The table below lists the densities of states near the Fermi level of 11 crystals of three elements, calculated with PBEsol in FLEUR. No calculation is needed for the mean atomic mass, which is fixed by the formula of each crystal.

| crystal | structure | DOS within 0.2 eV of the Fermi level (states/eV per atom) | mean atomic mass (u) |
|---|---|---|---|
| Al4NiCu | P4/mmm | 0.339 | 38 |
| ZrTiSi2 | P2_1/m | 0.297 | 49 |
| NbGaNi2 | Heusler | 0.607 | 70 |
| Zr3Ag3Au2 | Pmm2 | 0.595 | 124 |
| GdFe2Si2 | I4/mmm | 0.925 | 65 |
| Rh4SiAs | R-3m | 0.511 | 86 |
| SiGe2Pb | R3m | 0.147 | 95 |
| AlGaAu | R-3m | 0.286 | 98 |
| Ni2AuSn | Cmcm | 0.532 | 108 |
| Zn3Ni2Cu | P4/mmm | 0.354 | 63 |
| TiTa2C3 | I4/mmm | 0.309 | 74 |

In terms of density of states near the Fermi level, GdFe2Si2 comes out on top with 0.925 states/eV per atom, and SiGe2Pb at the bottom with 0.147 states/eV per atom. No clear relation between mean atomic mass and density of states near the Fermi level is seen in this table.